The maximum atomic spin moment and gap between filled and empty levels listed here for 10 point defects in crystals that contain oxygen are calculated values. We obtained them with RS-DDH in the unnamed plane-wave code. The atomic positions and cell shapes were taken from a prior relaxation with r2SCAN.

```
crystal   crystal structure                      defect  max. spin moment of an atom (μB)  gap between filled and empty levels (eV)
LaAlO3                 R-3c  Mo-doped, cell of 40 atoms                               1.8                                      3.63
ZnMoO4                 P2/c  Cu-doped, cell of 24 atoms                               0.8                                      2.97
CaTiO3                 Pnma   V-doped, cell of 40 atoms                               0.8                                      2.55
TaInO4                 P2/c  Ir-doped, cell of 24 atoms                               1.0                                      1.98
Ni2SiO4              spinel  As-doped, cell of 56 atoms                               1.7                                      1.49
MoO3                 P2_1/c  Ir-doped, cell of 32 atoms                               1.1                                      1.42
Sr2Ti3O8               C2/m  Sc-doped, cell of 26 atoms                               0.2                                      0.54
ScVO4                I4_1/a  Pb-doped, cell of 24 atoms                               0.3                                      0.33
CaGa2O4              spinel  Na-doped, cell of 28 atoms                               0.2                                      0.00
Y3TaO7                 Cmcm  Hf-doped, cell of 44 atoms                               0.3                                      0.00
```

As a rule, the gap between filled and empty levels is larger where the maximum atomic spin moment is larger. This is a tendency, not a strict law. As-doped Ni2SiO4 and Cu-doped ZnMoO4 are an example where the tendency fails: the maximum atomic spin moment of As-doped Ni2SiO4 is larger (1.7 μB against 0.8 μB), and still its gap between filled and empty levels, 1.49 eV, is smaller than the 2.97 eV found for Cu-doped ZnMoO4.